**Table of gap between filled and empty levels and distance to the site's neighbours for point defects in crystals that contain chlorine**

This table covers 8 point defects in crystals that contain chlorine. For each of them it gives the gap between filled and empty levels and distance to the site's neighbours. The values come from r2SCAN calculations run in VASP 6.6.1.

```
crystal    crystal structure                      defect  gap between filled and empty levels (eV)  mean distance to neighbours (Å)
SrCl2               fluorite  Ca-doped, cell of 48 atoms                                     5.866                            2.950
CsNiCl3             P6_3/mmc                      25% Cu                                     0.902                            2.460
Na4AgCl5                Immm   S-doped, cell of 30 atoms                                     0.464                            2.684
NaAgCl2                 P3m1                    11.1% Cd                                     0.112                            2.938
MnH4Cl2O2               C2/m  Se-doped, cell of 36 atoms                                     0.053                            2.239
Ca3AsCl3               Pm-3m   S-doped, cell of 28 atoms                                     0.000                            2.741
BaCl2               fluorite  Na-doped, cell of 24 atoms                                     0.000                            3.126
CuCl             zinc blende   S-doped, cell of 32 atoms                                     0.000                            2.154
```

A similar distance to the site's neighbours does not imply a similar gap between filled and empty levels. Ca-doped SrCl2 has 2.950 Å and NaAgCl2 with 11.1% Cd has 2.938 Å. The gaps between filled and empty levels are 5.866 eV and 0.112 eV. The distances to the site's neighbours and the gaps between filled and empty levels of these crystals appear unrelated.